For this report, 7 fluorine vacancies were studied. Their defect formation energy, outward shift of the neighbours and maximum shift of a host atom, as calculated with SevenNet-l3i5 in SevenNet 0.13.0, are shown in the table.

```json
[
  {"crystal": "Na3HfF8", "crystal structure": "Cmcm", "defect": "F vacancy (next to 2 F and 4 Na), cell of 23 atoms", "defect formation energy (eV)": 0.148, "mean outward shift of neighbours (Å)": 0.09, "max. shift of a host atom (Å)": 0.71},
  {"crystal": "Na3ZrF8", "crystal structure": "Cmcm", "defect": "F vacancy (next to 1 Na and 1 Zr), cell of 23 atoms", "defect formation energy (eV)": 1.551, "mean outward shift of neighbours (Å)": -0.01, "max. shift of a host atom (Å)": 0.77},
  {"crystal": "K2Na3F5", "crystal structure": "R-3m", "defect": "F vacancy (site 2 of 3), cell of 29 atoms", "defect formation energy (eV)": 5.023, "mean outward shift of neighbours (Å)": 0.16, "max. shift of a host atom (Å)": 0.20},
  {"crystal": "Mg3CdF8", "crystal structure": "Pmmm", "defect": "F vacancy (site 2 of 4), cell of 35 atoms", "defect formation energy (eV)": 5.186, "mean outward shift of neighbours (Å)": 0.26, "max. shift of a host atom (Å)": 0.29},
  {"crystal": "Na5LiF6", "crystal structure": "P-3m1", "defect": "F vacancy (site 2 of 3), cell of 35 atoms", "defect formation energy (eV)": 5.314, "mean outward shift of neighbours (Å)": 0.15, "max. shift of a host atom (Å)": 0.17},
  {"crystal": "RbMgF3", "crystal structure": "P6_3/mmc", "defect": "F vacancy (site 2 of 2), cell of 29 atoms", "defect formation energy (eV)": 5.697, "mean outward shift of neighbours (Å)": 0.28, "max. shift of a host atom (Å)": 0.32},
  {"crystal": "Li4NF", "crystal structure": "I4_1/a", "defect": "F vacancy, cell of 23 atoms", "defect formation energy (eV)": 6.157, "mean outward shift of neighbours (Å)": 0.12, "max. shift of a host atom (Å)": 0.12}
]
```

As a rough trend, the defect formation energy is lower for crystals whose maximum shift of a host atom is larger. The F vacancy in RbMgF3 departs from this tendency: its maximum shift of a host atom is larger than that of the F vacancy in K2Na3F5 (0.32 Å against 0.20 Å), yet its defect formation energy is higher (5.697 eV against 5.023 eV). The 4 crystals that contain sodium have a mean defect formation energy of 3.009 eV, while the others have a mean defect formation energy of 5.680 eV. All defects considered here are neutral. Their energies refer to atoms exchanged with the pure elements.